The calculated minimum direct gaps of a set of crystals that contain carbon

Using HSE06@PBE in GPAW 26.7.0, we calculated the minimum direct gaps of 13 crystals that contain carbon, and the results are collected in the table below. Before any of these values were calculated, the structures were relaxed using r2SCAN. The mean atomic mass is given by the formula of each crystal, not by the calculations.

```
crystal,minimum direct gap (eV),mean atomic mass (u)
HfC (P6_3mc),1.6,95
SnC (zinc blende),1.5,65
Ag2CO3 (P2_1/m),2.6,46
SrP2C (R-3m),1.6,40
CdCN2 (R-3m),3.6,38
ZrSi5Ge2C4 (R3),1.4,35
Si7PbC8 (P3m1),1.7,31
KCaCO3F (P-6m2),6.2,23
CaC2 (C2/c),4.1,21
CaC2 (R-3m),5.2,21
SiC2 (Imm2),2.8,17
SiC5 (P3m1),4.5,15
CO2 (P6_422),8.8,15
```

The mean atomic mass and the minimum direct gap pull in opposite directions for most of these crystals, a higher mean atomic mass generally coming with a smaller minimum direct gap. One pair that breaks the pattern is Ag2CO3 and ZrSi5Ge2C4. Although Ag2CO3 has a higher mean atomic mass (46 u, compared with 35 u for ZrSi5Ge2C4), its minimum direct gap is larger (2.6 eV, compared with 1.4 eV). If the table is split in two, the 3 crystals that contain oxygen average 5.9 eV in minimum direct gap, while the remaining ones average 2.8 eV.